## A survey of defect formation energy, maximum gap near the Fermi level and maximum shift of a host atom in point defects in crystals that contain barium

The table below lists the calculated defect formation energy, maximum gap near the Fermi level and maximum shift of a host atom of 9 point defects in crystals that contain barium. All values were obtained with PBEsol in VASP.

| crystal | crystal structure | defect | defect formation energy (eV) | max. gap near the Fermi level (eV) | max. shift of a host atom (Å) |
|---|---|---|---|---|---|
| Ba2SrP2O8 | R-3m | Sr-on-Ba antisite, cell of 26 atoms | 0.10 | 5.4 | 0.08 |
| Ba2SrHf3O9 | Cmmm | O vacancy (site 3 of 4), cell of 29 atoms | 6.75 | 2.6 | 0.25 |
| Ba2ZrSnO6 | Fm-3m | O vacancy, cell of 39 atoms | 4.73 | 2.5 | 0.39 |
| BaTiO3 | P4mm | Li interstitial, cell of 31 atoms | 0.62 | 2.0 | 0.38 |
| BaSnO3 | P4/mmm | O vacancy (site 2 of 2), −3% biaxial strain in the (001) plane, cell of 29 atoms | 4.34 | 1.5 | 0.63 |
| BaZr2PbO6 | Amm2 | O vacancy (3-fold site), cell of 29 atoms | 5.10 | 1.4 | 0.34 |
| BaHg2Si2Se7 | Pc | Ba interstitial, cell of 25 atoms | -2.88 | 0.8 | 4.52 |
| BaTi2PbO6 | P4mm | Pb interstitial, cell of 31 atoms | 7.25 | 0.6 | 0.99 |
| BaSrZrTiO6 | F-43m | O interstitial, cell of 31 atoms | 3.37 | 0.3 | 0.51 |

As a rule, though not without exceptions, the maximum gap near the Fermi level falls as the maximum shift of a host atom rises. The tendency does not hold everywhere. For the O vacancy in Ba2ZrSnO6, the maximum shift of a host atom is 0.39 Å, above the 0.34 Å of the O vacancy in BaZr2PbO6, but the maximum gap near the Fermi level of the O vacancy in Ba2ZrSnO6, 2.5 eV, is larger than that of the O vacancy in BaZr2PbO6, 1.4 eV. One more counterexample is found in the Ba interstitial in BaHg2Si2Se7 and the O interstitial in BaSrZrTiO6. Even though the Ba interstitial in BaHg2Si2Se7 has the larger maximum shift of a host atom of the two (4.52 Å versus 0.51 Å), the maximum gap near the Fermi level of the Ba interstitial in BaHg2Si2Se7 is larger, at 0.8 eV compared with 0.3 eV. The defect energies apply to neutral defects, with atoms exchanged with the pure elements.